Calculated minimum optical phonon frequency and Young's modulus of crystals of space group P31m

The data cover 12 crystals of space group P31m. Their minimum optical phonon frequency and Young's modulus were computed in the unnamed plane-wave code at the PBEsol level.

| crystal | min. optical phonon at Γ (cm⁻¹) | Young's modulus (GPa) |
|---|---|---|
| Cd6Te3SeS2 | 29 | 39 |
| AlGa2In3As6 | 46 | 80 |
| Ga6PN5 | 120 | 229 |
| ScIn5N6 | 89 | 135 |
| Rb3As5O9 | -33 | 11 |
| Be5CdTe6 | 54 | 83 |
| Ta5NbC3 | 131 | 365 |
| Mg3Zn2CdSe6 | 47 | 48 |
| AlGa2In3P6 | 63 | 98 |
| Zn6Te3SeS2 | 47 | 69 |
| AlGa2In3N6 | 112 | 188 |
| In6As5N | 42 | 72 |

Among these crystals, the minimum optical phonon frequency is highest for Ta5NbC3 (131 cm⁻¹). It is lowest for Rb3As5O9 (-33 cm⁻¹). The minimum optical phonon frequency and the Young's modulus tend to rise together. Where the minimum optical phonon frequency is higher, the Young's modulus is mostly higher too. Mg3Zn2CdSe6 and In6As5N form an exception. The minimum optical phonon frequency of Mg3Zn2CdSe6 is 47 cm⁻¹, against 42 cm⁻¹ for In6As5N. The Young's modulus of Mg3Zn2CdSe6 is 48 GPa, which is lower than the 72 GPa of In6As5N. In the series AlGa2In3N6 112 cm⁻¹, AlGa2In3P6 63 cm⁻¹, AlGa2In3As6 46 cm⁻¹, only one element changes, moving down its group. The minimum optical phonon frequency decreases every time. A mean minimum optical phonon frequency of 18 cm⁻¹ holds for the 3 crystals that contain arsenic. The remaining crystals give a mean of 77 cm⁻¹.

Negative entries in the phonon table denote imaginary frequencies. An imaginary frequency shows that the structure is not stable in this form.